Point defects in crystals that contain tellurium: maximum shift of a host atom and outward shift of the neighbours

We calculated the maximum shift of a host atom and outward shift of the neighbours of 8 point defects in crystals that contain tellurium with PBEsol, using the unnamed plane-wave code. The results are collected in the table.

| crystal | crystal structure | defect | max. shift of a host atom (Å) | mean outward shift of neighbours (Å) |
|---|---|---|---|---|
| Re3MoTe4S4 | R3m | Mo-on-Te antisite (next to 3 Re), cell of 48 atoms | 0.095 | 0.0 |
| Zn5CdTeSe5 | Cm | Zn vacancy (site 3 of 5), cell of 35 atoms | 0.255 | −0.1 |
| Pb7TeSeS5 | R3m | S vacancy (site 2 of 5), cell of 41 atoms | 0.109 | −0.1 |
| Ag3BiTe4 | C2/m | Te vacancy (next to 4 Ag and 2 Bi), cell of 23 atoms | 0.210 | 0.0 |
| ThSbTe | P4/nmm | Th vacancy, cell of 23 atoms | 0.070 | 0.0 |
| MgZn3TeS3 | P3m1 | Mg vacancy, cell of 31 atoms | 0.215 | −0.1 |
| PdTe2 | CdI2 type | Pd vacancy, cell of 26 atoms | 0.169 | 0.2 |
| Sb4Te2SeS3 | – | Te-on-Sb antisite (site 1 of 4), sheet, cell of 20 atoms | 0.261 | 0.1 |

Sorting the crystals by maximum shift of a host atom did not bring the outward shift of the neighbours into any clear order. At the top of the range for maximum shift of a host atom was the Te-on-Sb antisite in Sb4Te2SeS3 with 0.261 Å. At the bottom was the Th vacancy in ThSbTe with 0.070 Å.